For 11 crystals of two elements, mean nearest-neighbour distance and density were calculated with PET-OMAD-S in UPET and are given in the table.

| crystal | structure | mean nearest-neighbour distance (Å) | density (g/cm³) |
|---|---|---|---|
| SrMg2 | cubic Laves | 3.3716 | 2.47 |
| Si13Ge | Cm | 2.3537 | 2.57 |
| YF3 | ReO3 type | 2.1668 | 2.98 |
| Si11Ge5 | Pm | 2.3641 | 3.36 |
| Al5Ga2 | C2/m | 2.8282 | 3.96 |
| Si3Ge5 | Pm | 2.3971 | 4.30 |
| ScTe | zinc blende | 2.7810 | 4.33 |
| AlCu | P2_13 | 2.4695 | 5.67 |
| Li3Au | Fm-3m | 2.6905 | 6.03 |
| NbAs | rock salt | 2.6146 | 7.80 |
| IrRu | P-6m2 | 2.6467 | 17.82 |

Sorting by mean nearest-neighbour distance gave no clear order in density. With a mean nearest-neighbour distance of 2.6905 Å, Li3Au was close to IrRu at 2.6467 Å. In density, however, the two stood apart, at 6.03 g/cm³ and 17.82 g/cm³.